### Mean nearest-neighbour distance and layer spacing calculated for sheets that contain arsenic

We consider 10 sheets that contain arsenic. Their mean nearest-neighbour distance and layer spacing were calculated at the SevenNet-0+D3(BJ) level with SevenNet and are listed in the table.

| crystal | form | mean nearest-neighbour distance (Å) | layer spacing (Å) |
|---|---|---|---|
| SbAsTeSe2 | turned 180°, Se over Te | 2.7819 | 9.48 |
| SiPbAs2 | 2 layers | 2.4531 | 8.48 |
| LuTlAsCl | 4 layers | 2.8329 | 7.90 |
| NaBiAsBr | 3 layers | 2.7789 | 7.43 |
| Si3Ge3As2P4 | 2 layers | 2.3167 | 6.71 |
| GeAsSe | 2 layers | 2.4100 | 5.91 |
| SbAsO4 | 2 layers | 1.7716 | 5.47 |
| As2Se3 | 2 layers | 2.4860 | 4.84 |
| As2S3 | 2 layers | 2.3147 | 4.71 |
| AsPO4 | 2 layers | 1.5956 | 4.03 |

In general, the layer spacing is larger where the mean nearest-neighbour distance is larger, with some exceptions. As2Se3 runs against this trend. Its mean nearest-neighbour distance is larger than that of Si3Ge3As2P4 (2.4860 Å against 2.3167 Å), yet its layer spacing is smaller (4.84 Å against 6.71 Å).